# The density of states near the Fermi level and net spin moment per atom of films that contain titanium

The table below lists the density of states near the Fermi level and net spin moment per atom of 10 films that contain titanium. I calculated all values with r2SCAN in the unnamed code. All structures come from an earlier relaxation with PBEsol.

| crystal | crystal structure | film | DOS within 0.2 eV of the Fermi level (states/eV per atom) | net moment per atom (μB) |
|---|---|---|---|---|
| TiNbO4(100) | I-4m2 | 5.9 Å | 0.284 | 0.040 |
| TiRuO4(010) | – | 13 Å, O at the surface | 0.336 | 0.328 |
| Ti3O5(001) | Cmcm | 14.9 Å | 0.339 | 0.104 |
| Ti2Nb2SO7(100) | – | 13 Å, S at the surface | 0.357 | 0.088 |
| Ti3CrN4(010) | C2/m | 4.4 Å | 0.379 | 0.297 |
| ZrTiCoSi2(100) | I-4m2 | 5.6 Å | 0.492 | 0.394 |
| Ti2Ru2SO7(010) | – | 13 Å, S at the surface | 0.518 | 0.260 |
| TiAlCo(001) | – | 8 Å, Ti at the surface | 0.746 | 0.667 |
| Ti3Mn3Sn2(0001) | – | 8 Å, Ti at the surface | 0.799 | 0.795 |
| Ti3Sn(110) | Fm-3m | 6.9 Å | 0.816 | 0.834 |

As a tendency, the density of states near the Fermi level and the net spin moment per atom rise together in this table. The tendency does not hold for Ti2Nb2SO7(100) and TiRuO4(010). The density of states near the Fermi level of Ti2Nb2SO7(100) is 0.357 states/eV per atom and that of TiRuO4(010) is 0.336 states/eV per atom, but the net spin moment per atom of Ti2Nb2SO7(100), 0.088 μB, is smaller than the 0.328 μB of TiRuO4(010). Averaged over the 5 crystals that contain oxygen, the net spin moment per atom is 0.164 μB, compared with 0.597 μB for the remaining crystals.